### Table of band gap, ionisation energy and electron affinity for films that contain aluminium

The table below lists the band gap, ionisation energy and electron affinity of 11 films that contain aluminium. All values were calculated with PBE in CP2K 2026.2. All structures used here were first relaxed with PBEsol.

| crystal | crystal structure | film | band gap (eV) | ionisation energy (eV) | electron affinity (eV) |
|---|---|---|---|---|---|
| AlGaB2N4(010) | Cm | 5.7 Å | 2.543 | 5.423 | 2.880 |
| Al2SiO5(001) | Cmcm | 13.6 Å | 4.803 | 7.874 | 3.071 |
| Al2GaInSb4(11-20) | R3m | 11.0 Å | 0.526 | 4.672 | 4.146 |
| YScAl2N4(11-20) | R-3m | 4.7 Å | 0.440 | 3.498 | 3.058 |
| Sc5Al5In10P4N16(010) | – | 8 Å, P at the surface | 1.221 | 5.622 | 4.401 |
| GaAl3N4(010) | Cm | 4.7 Å | 1.887 | 5.384 | 3.497 |
| La2ScAlO6(11-20) | R-3 | 5.6 Å | 3.897 | 5.823 | 1.926 |
| Al2B3N5(100) | C2 | 6.3 Å | 3.287 | 5.772 | 2.485 |
| Al2SbP(11-20) | P3m1 | 4.1 Å | 1.705 | 5.595 | 3.890 |
| AlGa2N3(010) | Imm2 | 14.2 Å | 2.107 | 5.838 | 3.732 |
| TaAlO4(001) | C2/m | 18.5 Å | 3.908 | 6.824 | 2.915 |

Of all the crystals listed, Al2SiO5(001) has the highest ionisation energy, at 7.874 eV. The lowest value belongs to YScAl2N4(11-20), at 3.498 eV. The band gap and the ionisation energy tend to go together in this table: a larger band gap usually comes with a higher ionisation energy.

AlGaB2N4(010) and Sc5Al5In10P4N16(010) go against this trend. AlGaB2N4(010) has the larger band gap of the two (2.543 eV against 1.221 eV), yet its ionisation energy (5.423 eV) is lower than that of Sc5Al5In10P4N16(010) (5.622 eV). The same kind of deviation appears when Al2B3N5(100) is compared with AlGa2N3(010). The band gap is larger for Al2B3N5(100) than for AlGa2N3(010), at 3.287 eV and 2.107 eV respectively, whereas the ionisation energy is lower for Al2B3N5(100) than for AlGa2N3(010), at 5.772 eV against 5.838 eV.